### Data set of volume per atom and minimum direct gap for crystals of two elements

Each row of the table is one of 9 crystals of two elements, and the columns give the volume per atom and minimum direct gap. All values come from calculations with r2SCAN+rVV10+SOC, run in the unnamed plane-wave code.

```
crystal,structure,volume per atom (Å³),minimum direct gap (eV)
InTe,P6_3/mmc,35.93,0.7
GeC,Iba2,11.46,0.9
MoTe2,P6_3/mmc,25.68,1.0
MoTe2,R3m,25.82,1.0
InS,P6_3/mmc,26.41,1.3
InI,Cmcm,35.97,1.3
MoSe2,P6_3/mmc,20.65,1.4
Ta2O5,C2/c,11.80,3.9
SrCl2,fluorite,27.99,5.9
```

InI has the largest volume per atom in this set, 35.97 Å³, while GeC has the smallest, 11.46 Å³. The minimum direct gap does not follow the volume per atom in any clear way here. Averaged over the 3 crystals that contain indium, the volume per atom is 32.77 Å³. For the remaining crystals the mean is 20.57 Å³.